Listed here are density, band gap and volume per atom for 19 crystals of space group I-4. The values were obtained from calculations with PBEsol in VASP.

| crystal | density (g/cm³) | band gap (eV) | volume per atom (Å³) |
|---|---|---|---|
| Ni3P | 8.15 | 0.00 | 10.55 |
| ZrHf2SiO8 | 8.00 | 4.19 | 10.45 |
| SrW2PbO8 | 7.46 | 3.41 | 14.66 |
| Ga2CdGeN4 | 6.49 | 0.91 | 12.17 |
| MgCdPb2As4 | 6.03 | 0.00 | 29.28 |
| CdGePbTe4 | 5.97 | 0.19 | 35.85 |
| KLaZrSnO6 | 5.97 | 3.79 | 13.46 |
| BaMgWMoO8 | 5.77 | 3.10 | 13.65 |
| AlInAg2Te4 | 5.73 | 0.57 | 31.43 |
| TlAgSn2P4 | 5.61 | 0.00 | 24.93 |
| AlGaInBiSb4 | 5.60 | 0.00 | 33.63 |
| Ca2WTeO8 | 5.58 | 2.77 | 12.88 |
| Zn2AlCuTe4 | 5.53 | 1.05 | 27.44 |
| ZnCu2SiSe4 | 5.35 | 0.66 | 20.81 |
| ZnHgSnS4 | 5.13 | 1.23 | 23.74 |
| Cu2GeSnP4 | 4.70 | 0.00 | 19.53 |
| GaIn4P5 | 4.69 | 0.76 | 24.22 |
| AlGa4P5 | 3.79 | 1.48 | 20.18 |
| TiSi5N8 | 3.53 | 2.70 | 10.08 |

The highest density in the table is found for Ni3P (8.15 g/cm³), the lowest for TiSi5N8 (3.53 g/cm³). Across the table, the volume per atom shows no clear dependence on the density.

With the mean atomic mass in u and the volume per atom in Å³, their ratio times 1.6605 gives the density in g/cm³. Among the listed crystals, 5 contain oxygen. Their mean density is 6.56 g/cm³, compared with 5.45 g/cm³ for the rest.